Films that contain oxygen, with calculated ionisation energy and band gap

This page collects calculated values of ionisation energy and band gap for 8 films that contain oxygen. All calculations were carried out in the unnamed plane-wave code with PBEsol0. The crystal structures used here had previously been relaxed with PBE.

```
crystal         crystal structure    film  ionisation energy (eV)  band gap (eV)
Sn3PbO8(010)                 Cmmm   6.9 Å                    9.21            2.3
HfTiO4(001)                  P2/c  10.2 Å                    8.29            5.2
ScAl2InO6(001)             P2_1/c   7.7 Å                    7.46            3.5
ZrSO(100)                  P4/nmm   9.0 Å                    6.99            3.1
La2O3(0001)                 P-3m1  18.6 Å                    6.89            6.1
Rh2O3(0001)                  R-3c  18.7 Å                    6.26            2.6
In2MoO6(001)             P4_2/mnm  19.3 Å                    5.89            3.1
Mg2ZnO3(001)                 Immm   9.1 Å                    5.73            3.5
```

The highest ionisation energy in the table belongs to Sn3PbO8(010) (9.21 eV), and the lowest to Mg2ZnO3(001) (5.73 eV). No clear relation between the ionisation energy and the band gap is apparent in this table. Although their ionisation energies are almost equal, at 6.99 eV and 6.89 eV, ZrSO(100) and La2O3(0001) differ markedly in band gap: 3.1 eV against 6.1 eV.